Computed band gap and effective electron mass for crystals that contain hafnium

What the table holds is the band gap and effective electron mass of 7 crystals that contain hafnium, and every value comes from a PBE calculation run in GPAW 26.7.0. These calculations start from structures relaxed earlier with another method, namely PBEsol.

```
crystal,structure,band gap (eV),electron mass (mₑ)
HfPbO3,P4mm,2.2,0.315
BaSrHf2O6,P4/mmm,3.7,0.468
Hf3SnO8,Immm,2.6,0.494
HfSi2GeO8,C222,3.6,0.559
ZrHf3O8,C222,4.3,0.627
Zr4HfO10,I4/m,3.3,0.770
HfTiPb2O6,Fm-3m,2.4,0.796
```

Of all the crystals here, ZrHf3O8 gives the largest band gap, 4.3 eV, and HfPbO3 the smallest band gap, 2.2 eV. Knowing the band gap of one of these crystals wouldn't let us guess its effective electron mass with any confidence.